The table below lists the maximum shift of a host atom, outward shift of the neighbours and defect formation energy of 15 point defects in crystals that contain sulfur, all calculated with MACE-MPA-0 in MACE 0.3.16.

\begin{tabular}{lrrrrr}
\hline
crystal & crystal structure & defect & max. shift of a host atom (Å) & mean outward shift of neighbours (Å) & defect formation energy (eV) \\
\hline
Zn2SeS & R3m & Zn-on-S antisite, cell of 28 atoms & 0.217 & 0.17 & 3.7 \\
NaLiS2 & P3m1 & S-on-Li antisite (site 2 of 4), cell of 48 atoms & 0.284 & 0.10 & 3.2 \\
NaBiSeS & R3m & Na vacancy, cell of 27 atoms & 0.145 & 0.09 & 1.9 \\
Sn4Pb2Se3S3 & Pm & Sn vacancy (site 4 of 4), cell of 23 atoms & 0.198 & 0.09 & 0.6 \\
Cd5SeS4 & R3m & Se-on-S antisite (site 2 of 4), cell of 30 atoms & 0.086 & 0.08 & 0.0 \\
Cd2Pb3Te2S3 & Cm & Pb-on-Te antisite (site 1 of 2), cell of 30 atoms & 0.092 & 0.06 & 1.4 \\
ReMoTe2S2 & Imm2 & Te-on-S antisite (next to 2 Mo and 1 Re), cell of 24 atoms & 0.054 & 0.05 & 1.2 \\
CoNi2S4 & spinel & Ni vacancy, cell of 27 atoms & 0.051 & 0.03 & 2.2 \\
CdZnS2 & P-4m2 & Zn-on-S antisite, cell of 32 atoms & 0.357 & 0.03 & 3.3 \\
HfSeS & – & Se-on-S antisite, sheet, cell of 36 atoms & 0.033 & 0.02 & 0.3 \\
ZnS & P6\_3mc & Zn vacancy (site 3 of 4), cell of 47 atoms & 0.082 & 0.00 & 3.9 \\
MgAl2S4 & Pnma & Al-on-Mg antisite, cell of 28 atoms & 0.148 & -0.11 & 1.4 \\
ZnHgSeS & P3m1 & Zn-on-Hg antisite (site 4 of 4), cell of 48 atoms & 0.225 & -0.18 & -1.3 \\
Cd3Se2S & Cm & Cd vacancy (site 4 of 6), cell of 35 atoms & 0.235 & -0.18 & 2.2 \\
Zn4SeS3 & P-43m & S vacancy, cell of 31 atoms & 0.455 & -0.45 & 3.9 \\
\hline
\end{tabular}

The values give no clear sign that the outward shift of the neighbours depends on the maximum shift of a host atom here. At one end of the range stands the Zn-on-S antisite in Zn2SeS, whose outward shift of the neighbours of 0.17 Å is the largest in the table, and at the other end the S vacancy in Zn4SeS3, with -0.45 Å.